**Summary of mean nearest-neighbour distance, surface energy, density of states near the Fermi level and work function for films with (110) faces**

The table below lists the mean nearest-neighbour distance, surface energy, density of states near the Fermi level and work function of 13 films with (110) faces, calculated at the PBE level with VASP 6.6.1.

```
crystal        crystal structure    film  mean nearest-neighbour distance (Å)  surface energy (J/m²)  DOS within 0.2 eV of the Fermi level (states/eV per atom)  work function (eV)
LaMgHg2(110)             Heusler  10.5 Å                                3.177                    0.7                                                      0.578                3.53
MgHg2(110)                I4/mmm   8.3 Å                                2.980                    0.3                                                      0.432                4.01
NiIr(110)                 P4/mmm   7.5 Å                                2.550                    2.6                                                      1.758                5.21
AgSe(110)            zinc blende  10.5 Å                                2.543                    0.2                                                      0.957                5.82
VNiPt(110)                  Imm2   6.5 Å                                2.520                    2.0                                                      0.899                4.99
RuSi(110)              CsCl type   6.2 Å                                2.506                    1.7                                                      0.545                4.86
ZnNi(110)                 P4/mmm   3.8 Å                                2.455                    1.5                                                      0.554                4.40
TiAlCoNi(110)               P4mm   8.4 Å                                2.450                    1.6                                                      0.773                4.33
Fe2Ni(110)                I4/mmm   3.5 Å                                2.416                    2.3                                                      1.135                4.45
CoGe(110)                   C2/m   3.6 Å                                2.277                    1.4                                                      0.955                4.56
ZrHfN2(110)               P4/mmm   4.6 Å                                2.217                    1.5                                                      0.509                2.76
VB(110)                rock salt   9.1 Å                                2.105                    4.0                                                      0.909                4.28
NbC(110)             zinc blende   5.1 Å                                2.037                    1.9                                                      0.539                3.92
```

On the whole, crystals with a higher density of states near the Fermi level also have a larger work function. Compare VB(110) with RuSi(110): density of states near the Fermi level 0.909 states/eV per atom against 0.545 states/eV per atom, work function 4.28 eV against 4.86 eV. Here the higher density of states near the Fermi level comes with a smaller work function, contrary to the tendency. For work function, the extremes are AgSe(110) at 5.82 eV and ZrHfN2(110) at 2.76 eV, the former being the largest and the latter the smallest in the table.